### Change in volume per atom and distance to the site's neighbours calculated for point defects in crystals that contain titanium

What follows is a table of 16 point defects in crystals that contain titanium. The change in volume per atom and distance to the site's neighbours given for each were calculated in UPET with PET-OMat-S.

| crystal | crystal structure | defect | change in volume (%) | mean distance to neighbours (Å) |
|---|---|---|---|---|
| HfTiH4 | R-3m | V-doped, cell of 24 atoms | -1.5 | 1.903 |
| SrTiO3 | P4mm | 12.5% Fe, −0.8% biaxial strain in the (001) plane | -1.6 | 1.971 |
| TiCoO3 | R-3 | Nb-doped, cell of 40 atoms | 1.0 | 2.033 |
| Ba4Zr2HfTiO12 | I4mm | 4.17% N | 0.5 | 2.092 |
| BaSrTi2O6 | R3m | Zr-doped, cell of 30 atoms | 1.9 | 2.100 |
| Ba2TiSnO6 | Fm-3m | Hf-doped, cell of 40 atoms | 0.1 | 2.103 |
| ZrHfTiN3 | P3m1 | Sn-doped, cell of 24 atoms | 1.4 | 2.238 |
| Hf2TiNbC4 | C2/m | N-doped, cell of 32 atoms | -0.3 | 2.276 |
| TiMoN2 | P3m1 | Sb-doped, cell of 32 atoms | 2.5 | 2.325 |
| TiV2MoO10 | P4mm | Cl-doped, cell of 28 atoms | 1.8 | 2.420 |
| Ti2Pt2SiGe | P-4m2 | Co-doped, cell of 24 atoms | -1.8 | 2.457 |
| Ti2NbMoSi4 | Pmm2 | Mn-doped, cell of 32 atoms | -0.8 | 2.642 |
| Zr2TiPtSi4 | Pm | 6.25% Zn | 0.0 | 2.696 |
| Ti2VPt | Heusler | Ag-doped, cell of 32 atoms | 0.7 | 2.746 |
| Ti3TaSi3Ge | Pmm2 | Ga-doped, cell of 32 atoms | -0.1 | 2.807 |
| Ti3Pd5 | P4/mmm | Zr-doped, cell of 32 atoms | 1.2 | 2.988 |

The largest distance to the site's neighbours in the table belongs to Zr-doped Ti3Pd5 (2.988 Å), the smallest to V-doped HfTiH4 (1.903 Å). One looks in vain here for a clear link between the change in volume per atom and the distance to the site's neighbours. The 6 crystals that contain oxygen have a mean distance to the site's neighbours of 2.120 Å, the others one of 2.508 Å.